Volume per atom, effective hole mass, band gap and effective electron mass for a set of crystals that contain indium

The volume per atom, effective hole mass, band gap and effective electron mass listed here for 13 crystals that contain indium are calculated values (r2SCAN, VASP 6.6.1).

```
crystal              volume per atom (Å³)  hole mass (mₑ)  band gap (eV)  electron mass (mₑ)
NaIn3Sb2Te2 (P-4m2)                  36.9           0.190           0.47                0.07
LiIn3P2Te2 (P-4m2)                   29.1           0.306           1.13                0.12
In2AsP (F-43m)                       27.1           0.094           0.50                0.04
Al2In3As5 (Cm)                       26.0           0.149           0.93                0.07
Al2InAs3 (Imm2)                      24.5           0.232           1.63                0.10
In6FeOs (Pmn2_1)                     21.8           0.923           0.45                0.78
Al2GaInP4 (Pm)                       21.6           0.400           1.84                0.29
In2BAsP2 (Imm2)                      21.1           0.146           0.56                0.29
AlGaIn2S6 (R3)                       19.8           0.672           1.43                0.14
LaInO3 (Pnma)                        14.1           1.050           3.48                0.47
GdInN2 (R-3m)                        14.0           0.610           1.52                0.16
ScAlGa3InN6 (R3)                     12.3           0.573           2.21                0.21
Sc2Al3InN6 (Cm)                      10.2           0.765           2.20                0.61
```

On the whole, the effective electron mass is larger for crystals whose effective hole mass is larger. Not every pair fits. Although the effective hole mass of LiIn3P2Te2 is larger than that of In2BAsP2 (0.306 mₑ, 0.146 mₑ), its effective electron mass, 0.12 mₑ, is smaller than the 0.29 mₑ of In2BAsP2. No crystal in the table exceeds In6FeOs in effective electron mass (0.78 mₑ), and none falls below In2AsP (0.04 mₑ).